## Mean nearest-neighbour distance and surface energy of films with (001) faces that contain silicon

For 9 films with (001) faces that contain silicon, the mean nearest-neighbour distance and surface energy listed here come from calculations with SevenNet-0, carried out in SevenNet.

```
crystal,crystal structure,film,mean nearest-neighbour distance (Å),surface energy (J/m²)
CoIrSi2(001),P2_1,13.9 Å,2.349,0.653
HfTiSi4(001),P2/c,9.1 Å,2.534,1.284
SrSi(001),Cmcm,12.1 Å,2.824,0.508
CsSi(001),Cmcm,11.7 Å,3.026,0.329
Sr3SiO(001),Pnma,14.1 Å,2.657,0.247
BaSiN2(001),Cmce,11.3 Å,1.967,1.097
NiPdSi2(001),P2_1/m,11.7 Å,2.317,1.021
NiSi(001),Pnma,8.4 Å,2.263,1.451
MoSiGe(001),Cmcm,9.3 Å,2.526,0.850
```

- Broadly speaking, a larger mean nearest-neighbour distance goes hand in hand with a lower surface energy in this table.
- HfTiSi4(001) and CoIrSi2(001) go against the tendency: HfTiSi4(001) has the larger mean nearest-neighbour distance of the two (2.534 Å against 2.349 Å), while its surface energy is higher (1.284 J/m² against 0.653 J/m²).
- Of all the crystals listed, NiSi(001) has the highest surface energy, namely 1.451 J/m², and Sr3SiO(001) the lowest, namely 0.247 J/m².